For 6 crystals of space group Imma that contain manganese, we calculated the lattice parameter a, lattice parameter b and longitudinal speed of sound with MACE-MPA-0 as implemented in MACE 0.3.16.

| crystal | a (Å) | b (Å) | longitudinal speed of sound (km/s) |
|---|---|---|---|
| MnFeNi5Pt | 7.231 | 7.33 | 5.7 |
| MnFe2Co | 5.785 | 5.68 | 5.8 |
| ZrVMn | 5.209 | 5.26 | 5.8 |
| HfVMn | 5.176 | 5.14 | 5.2 |
| TiVMn | 4.926 | 5.04 | 6.6 |
| NbVMn | 5.057 | 5.01 | 6.5 |

A larger lattice parameter b generally goes with a larger lattice parameter a, although not in every case. The tendency does not hold for TiVMn and NbVMn. Although TiVMn has a larger lattice parameter b, 5.04 Å compared with 5.01 Å, its lattice parameter a of 4.926 Å is smaller than the 5.057 Å of NbVMn. Of all crystals listed, MnFeNi5Pt has the largest lattice parameter a (7.231 Å), while TiVMn has the smallest lattice parameter a (4.926 Å). Along TiVMn 4.926 Å, ZrVMn 5.209 Å, HfVMn 5.176 Å, where only one element changes down a group, the lattice parameter a goes up at some steps and down at others.